Calculated values of density and volume per atom across crystals of space group P-42m

Each row of the table corresponds to one of 8 crystals of space group P-42m and gives its density and volume per atom. The values were calculated with PBE using VASP.

```
crystal   density (g/cm³)  volume per atom (Å³)
Al4BSbP2              3.0                  21.0
Be4Se3                3.2                  20.4
ZrSi3O8               3.3                  12.9
Y4F3                  4.4                  22.2
In2GeO4               5.0                  17.4
ZnBe2Te5              5.1                  29.4
FePb2O4               7.1                  17.8
Hf4H3                12.1                  14.1
```

Among the crystals listed, the largest volume per atom belongs to ZnBe2Te5 (29.4 Å³) and the smallest volume per atom to ZrSi3O8 (12.9 Å³). The volumes per atom do not follow the densities in any clear way across this set.

The density of a crystal follows from two quantities, the mean atomic mass and the volume per atom, as their quotient. When mass is given in u and volume in Å³, a factor of 1.6605 converts the result to g/cm³. The mean volume per atom is 16.0 Å³ among the 3 crystals that contain oxygen and 21.4 Å³ among the rest.